**Computed gap between filled and empty levels and maximum atomic spin moment of point defects in crystals that contain rubidium**

Below are 8 point defects in crystals that contain rubidium with their gap between filled and empty levels and maximum atomic spin moment. All values are calculated: HSE06@PBE, run in GPAW. All structures had been relaxed with r2SCAN first.

| crystal | crystal structure | defect | gap between filled and empty levels (eV) | max. spin moment of an atom (μB) |
|---|---|---|---|---|
| Rb2SnCl6 | Fm-3m | Bi-doped, cell of 36 atoms | 0.75 | 0.14 |
| RbH | rock salt | H vacancy, cell of 31 atoms | 0.97 | 0.01 |
| Rb2TeBr6 | Fm-3m | Br vacancy, cell of 35 atoms | 1.28 | 0.27 |
| RbBe2BO3F2 | R32 | F vacancy, cell of 35 atoms | 1.41 | 0.07 |
| RbNa2BO3 | Pmmn | Si-doped, cell of 28 atoms | 1.95 | 0.18 |
| Rb2MoO4 | C2/m | Cl-doped, cell of 28 atoms | 2.29 | 0.63 |
| RbAsF6 | R-3 | F vacancy, cell of 23 atoms | 2.37 | 0.26 |
| Rb3NbO8 | I-42m | Rb interstitial, cell of 25 atoms | 3.24 | 0.33 |

- Where the maximum atomic spin moment is larger, the gap between filled and empty levels is mostly larger as well.
- One exception: the Br vacancy in Rb2TeBr6 has a larger maximum atomic spin moment than Si-doped RbNa2BO3, 0.27 μB against 0.18 μB, but its gap between filled and empty levels is smaller, 1.28 eV against 1.95 eV.
- The gap between filled and empty levels ranges from 0.75 eV for Bi-doped Rb2SnCl6 to 3.24 eV for the Rb interstitial in Rb3NbO8.